The table covers 13 fluorine-doped crystals. For each one it lists the maximum gap near the Fermi level and change in volume per atom, as calculated in the unnamed code with r2SCAN.

| crystal | crystal structure | defect | max. gap near the Fermi level (eV) | change in volume (%) |
|---|---|---|---|---|
| MgSc2GeO6 | P2_1/c | F-doped, cell of 40 atoms | 3.50 | 2.0 |
| Zr2HfTiO8 | I-42m | F-doped, cell of 24 atoms | 3.36 | 0.5 |
| InBO3 | R-3c | F-doped, cell of 40 atoms | 3.12 | 2.6 |
| Y2Ti2O7 | Fd-3m | F-doped, cell of 44 atoms | 2.90 | 0.5 |
| ScAlIn2O6 | P-6m2 | F-doped, cell of 30 atoms | 2.70 | 2.5 |
| TaNO | P2_1/c | F-doped, cell of 24 atoms | 2.26 | 0.6 |
| ZrTi2Pb3O9 | Pmm2 | F-doped, cell of 30 atoms | 2.14 | -2.3 |
| MgZnO2 | P4/mmm | F-doped, cell of 32 atoms | 1.99 | 2.8 |
| SnO2 | I4_1/amd | F-doped, cell of 30 atoms | 1.93 | 2.5 |
| MgZn3O4 | P3m1 | F-doped, cell of 32 atoms | 1.41 | 1.8 |
| GaN | zinc blende | F-doped, cell of 32 atoms | 1.38 | 1.6 |
| NiMoO4 | P2/c | F-doped, cell of 24 atoms | 1.09 | 1.0 |
| Zn3CdO4 | P3m1 | F-doped, cell of 48 atoms | 0.23 | 1.1 |

If we sort the table by change in volume per atom, F-doped MgZnO2 comes out on top with 2.8 % and F-doped ZrTi2Pb3O9 at the bottom with -2.3 %. For this set of crystals, maximum gap near the Fermi level and change in volume per atom appear to be unrelated. Averaged over the 3 crystals that contain titanium, the change in volume per atom is -0.4 %, compared with 1.9 % for the remaining ones.